The table lists surface energy, ionisation energy, electron affinity and mean nearest-neighbour distance for 20 films with (10-10) faces. I calculated all values with r2SCAN in VASP 6.6.1.

| crystal | crystal structure | film | surface energy (J/m²) | ionisation energy (eV) | electron affinity (eV) | mean nearest-neighbour distance (Å) |
|---|---|---|---|---|---|---|
| AlN(10-10) | P6_3/mmc | 17.2 Å | 2.1 | 4.705 | 2.374 | 1.8892 |
| BP(10-10) | wurtzite | 8.3 Å | 1.6 | 5.302 | 4.394 | 1.9005 |
| Al2GaB3N6(10-10) | P31m | 4.3 Å | 1.6 | 5.163 | 2.781 | 1.5750 |
| MgO(10-10) | wurtzite | 5.7 Å | 1.5 | 5.788 | 2.239 | 1.8910 |
| InN(10-10) | wurtzite | 9.2 Å | 1.4 | 5.217 | 4.745 | 2.0986 |
| ZrSiC2(10-10) | P6_3mc | 8.5 Å | 1.3 | 2.981 | 2.781 | 1.9211 |
| ZnO(10-10) | wurtzite | 5.7 Å | 1.0 | 5.952 | 4.289 | 1.8768 |
| MgS(10-10) | P6_3mc | 10.4 Å | 1.0 | 4.462 | 3.581 | 2.3623 |
| ZnS(10-10) | P6_3mc | 7.7 Å | 0.9 | 5.301 | 3.885 | 2.2165 |
| CdS(10-10) | NiAs type | 13.2 Å | 0.6 | 6.014 | 5.015 | 2.6998 |
| Na3P(10-10) | P6_3/mmc | 4.3 Å | 0.5 | 2.224 | 2.002 | 2.6407 |
| NaLaTe2(10-10) | R-3m | 5.3 Å | 0.5 | 4.701 | 3.827 | 3.0487 |
| GaSb(10-10) | wurtzite | 7.5 Å | 0.5 | 4.750 | 4.004 | 2.6149 |
| ZnSe(10-10) | P6_3mc | 3.5 Å | 0.3 | 6.003 | 3.351 | 2.3669 |
| CdSe(10-10) | wurtzite | 15.2 Å | 0.3 | 5.963 | 4.524 | 2.6185 |
| CdTe(10-10) | wurtzite | 4.0 Å | 0.2 | 5.560 | 3.416 | 2.7708 |
| HgS(10-10) | wurtzite | 7.2 Å | 0.2 | 5.744 | 4.832 | 2.4849 |
| Mg4PBr5(10-10) | P-62m | 13.6 Å | 0.1 | 5.783 | 2.896 | 2.5401 |
| HgTe(10-10) | wurtzite | 15.9 Å | 0.1 | 5.070 | 4.662 | 2.8070 |
| RbFeCl3(10-10) | P6_3/mmc | 12.2 Å | 0.1 | 3.817 | 3.795 | 2.6444 |

Where the mean nearest-neighbour distance is larger, the surface energy is mostly lower. Compare NaLaTe2(10-10) and Mg4PBr5(10-10). The mean nearest-neighbour distance of NaLaTe2(10-10) is larger (3.0487 Å against 2.5401 Å), but its surface energy, 0.5 J/m², is higher than that of Mg4PBr5(10-10), 0.1 J/m².